For 16 crystals that contain oxygen the table gives elastic constant C11 and density. The numbers were calculated with MACE-MPA-0, run in MACE.

```
crystal	structure	C11 (GPa)	density (g/cm³)
YAsO3	R3m	132.1	3.92
TiSiO4	I4_1md	465.9	4.16
InAsO3	R3m	149.8	4.90
ZrSO	P2_13	204.2	4.93
LaYAl2O6	R3	284.0	5.21
TiRuO4	I4_1md	389.8	5.43
ZnO	wurtzite	189.8	5.44
Al2CuAgO4	P-6m2	278.9	5.50
Zr2NbO6	P-3m1	362.4	6.16
Ni2CuTeO6	R3	256.6	6.21
Al3BiO6	R3	320.0	6.21
La5YO9	R3	186.5	6.38
MnCdSn2O6	R3	252.9	6.40
Ag3PO3	R3c	91.9	6.80
Ba2TlRuO6	Fm-3m	177.8	7.39
GaAuO2	R-3m	180.6	9.81
```

Sorting by density does not put the elastic constant C11 in any recognisable order. The density spans from YAsO3, at 3.92 g/cm³, to GaAuO2, at 9.81 g/cm³. TiRuO4 and ZnO match in density, 5.43 g/cm³ to 5.44 g/cm³, yet differ clearly in elastic constant C11, 389.8 GPa to 189.8 GPa. Calculations like these do not tell us whether all of these crystals can actually be made. Some of them exist only on paper.